Below are formation energy, density and elastic constant C12 of 9 crystals that contain titanium. None of the values is measured. They were computed in CP2K 2026.2 with optB88-vdW. Unlike the other columns, the mean atomic mass is taken from the formula.

```
crystal                formation energy (eV/atom)  density (g/cm³)  C12 (GPa)  mean atomic mass (u)
TiN (rock salt)                           -2.0293            5.351        130                  30.9
BaTiS3 (P3m1)                             -1.5957            3.868         68                  56.3
TiSeS (P3m1)                              -1.3898            4.192         29                  53.0
Ti3Se5S (P3m1)                            -1.2713            4.794         28                  63.4
HfTiC2 (P4/mmm)                           -1.0354            9.073        136                  62.6
TiTaC2 (P4/mmm)                           -0.9679            9.797        181                  63.2
TiRu (CsCl type)                          -0.7838            8.490        121                  74.5
Ti3AuC (Pm-3m)                            -0.7157            8.042         81                  70.5
TiPdGe (half-Heusler)                     -0.5875            7.049        113                  75.6
```

The trend is positive. A higher density usually comes with a higher elastic constant C12. Ti3Se5S and BaTiS3 form an exception. Ti3Se5S has a higher density (4.794 g/cm³ against 3.868 g/cm³). Its elastic constant C12 is lower all the same (28 GPa against 68 GPa). Mean elastic constant C12: 42 GPa for the 3 crystals that contain sulfur, 127 GPa for all others.